# Calculated bulk modulus, Young's modulus and volume per atom of crystals of space group Cmm2

In VASP, with LDA, the bulk modulus, Young's modulus and volume per atom were calculated for 7 crystals of space group Cmm2, and the table reports the results.

| crystal | bulk modulus (GPa) | Young's modulus (GPa) | volume per atom (Å³) |
|---|---|---|---|
| TiTaW2 | 234 | 209.8 | 15.908 |
| AlGa3P2N2 | 127 | 173.1 | 14.880 |
| Ga2In2SbP3 | 69 | 90.9 | 24.091 |
| ZnAl2Se2S2 | 56 | 78.7 | 21.158 |
| ZnCd3Te2Se2 | 54 | 48.3 | 28.582 |
| ZnIn2Se2S2 | 46 | 58.9 | 24.120 |
| Sc2ZnSe2S2 | 37 | 26.1 | 24.430 |

Taken over the whole table, a smaller volume per atom is mostly found together with a higher Young's modulus. Compare TiTaW2 and AlGa3P2N2. Although the Young's modulus of TiTaW2 is higher (209.8 GPa against 173.1 GPa), its volume per atom (15.908 Å³) is larger than the 14.880 Å³ of AlGa3P2N2.